The table lists the calculated volume per atom and density of states near the Fermi level of 17 crystals that contain copper, obtained with r2SCAN in VASP.

| crystal | structure | volume per atom (Å³) | DOS within 0.2 eV of the Fermi level (states/eV per atom) |
|---|---|---|---|
| InCu6Sn | P4/mmm | 13.9 | 0.277 |
| ZnCuS2 | P-4m2 | 18.4 | 0.646 |
| Ba2Cu2CS | P-6m2 | 20.7 | 0.189 |
| NiCu2Sn | Amm2 | 13.5 | 0.415 |
| SrCu2Sb2 | P4/nmm | 22.5 | 0.308 |
| Al6Cu2Rh | C2/m | 16.2 | 0.265 |
| ZnCuN | half-Heusler | 10.9 | 0.121 |
| Al3Cu | I4/mmm | 14.7 | 0.339 |
| ZrCu | Cmcm | 17.4 | 0.908 |
| CuPtO2 | R-3m | 11.0 | 0.826 |
| TiNbAl5Cu | P4/mmm | 15.4 | 0.675 |
| CuAuSnSb | P3m1 | 21.1 | 0.401 |
| In2Ni3Cu3 | R-3m | 13.2 | 0.498 |
| CuO | Cmce | 10.3 | 0.599 |
| AlCu2Ag | R3m | 13.7 | 0.260 |
| AlCuPt | half-Heusler | 15.5 | 0.390 |
| InCu3AgBi | P-6m2 | 18.1 | 0.305 |

Of all entries, ZrCu has the highest density of states near the Fermi level and ZnCuN the lowest density of states near the Fermi level, with 0.908 states/eV per atom and 0.121 states/eV per atom. For these crystals, volume per atom and density of states near the Fermi level are not clearly related. With almost equal volume per atom (18.4 Å³ vs. 18.1 Å³), ZnCuS2 and InCu3AgBi still differ clearly in density of states near the Fermi level (0.646 states/eV per atom vs. 0.305 states/eV per atom).